### Films that contain vanadium compared by work function and density of states near the Fermi level

The table lists the work function and density of states near the Fermi level of 16 films that contain vanadium, all calculated with HSE06 in the unnamed code. The calculations start from crystal structures that r2SCAN has already relaxed.

| crystal | crystal structure | film | work function (eV) | DOS within 0.2 eV of the Fermi level (states/eV per atom) |
|---|---|---|---|---|
| VB2(10-11) | P6/mmm | 15.6 Å | 4.563 | 0.265 |
| VGe2(11-20) | P6_222 | 6.3 Å | 4.094 | 0.321 |
| VSi2(11-20) | P6_222 | 5.3 Å | 4.358 | 0.336 |
| V5S4(101) | I4/m | 11.8 Å | 3.756 | 0.346 |
| TiV2C2(11-20) | R-3m | 7.3 Å | 3.494 | 0.350 |
| VMo4Si2Ge(101) | I4/mcm | 8.6 Å | 4.274 | 0.483 |
| V2In(110) | I4/mmm | 11.2 Å | 4.528 | 0.533 |
| V4Pd5(001) | I4/mmm | 7.4 Å | 4.290 | 0.534 |
| V8N(100) | P4_2/mnm | 8.6 Å | 4.815 | 0.606 |
| V8Au(100) | I4/mmm | 4.4 Å | 3.675 | 0.654 |
| V8Pt(101) | I4/mmm | 11.4 Å | 3.754 | 0.682 |
| V4W3(101) | I4/mmm | 9.1 Å | 3.967 | 0.683 |
| VIr3(311) | Cu3Au type | 5.7 Å | 4.728 | 0.776 |
| V3Cu2(001) | I4/mmm | 6.9 Å | 4.578 | 0.893 |
| VRh8(110) | I4/mmm | 11.3 Å | 4.792 | 0.898 |
| V6Mo(11-20) | R-3 | 16.7 Å | 4.149 | 0.979 |

Of all entries, V8N(100) shows the largest work function (4.815 eV), while TiV2C2(11-20) shows the smallest work function (3.494 eV). Knowing the work function of a crystal in this table tells us little about its density of states near the Fermi level. For V2In(110) and V3Cu2(001), the work function is almost equal at 4.528 eV and 4.578 eV, whereas the density of states near the Fermi level comes to 0.533 states/eV per atom and 0.893 states/eV per atom.